For 6 crystals of space group P-6m2 that contain sulfur, the table gives the elastic constant C33 and lattice parameter c. These values come from calculations with SevenNet-0+D3(BJ), carried out in SevenNet.

```
crystal    C33 (GPa)    c (Å)
Al2SeS          32.4  16.2413
Ga2SeS          37.9  15.6507
GaInS2          53.0  15.5439
WMoSe2S2        54.0  12.4179
CrMoS4          91.0  11.7652
AlGaIn2S6      127.0  15.0213
```

On the whole, crystals with a larger lattice parameter c have a lower elastic constant C33, though there are exceptions. One exception is AlGaIn2S6 compared with WMoSe2S2. Although the lattice parameter c of AlGaIn2S6 is larger, at 15.0213 Å against 12.4179 Å, its elastic constant C33 of 127.0 GPa is higher than the 54.0 GPa of WMoSe2S2. Grouping by whether they contain selenium, we find a mean elastic constant C33 of 41.4 GPa for the 3 that do and 90.3 GPa for those that do not.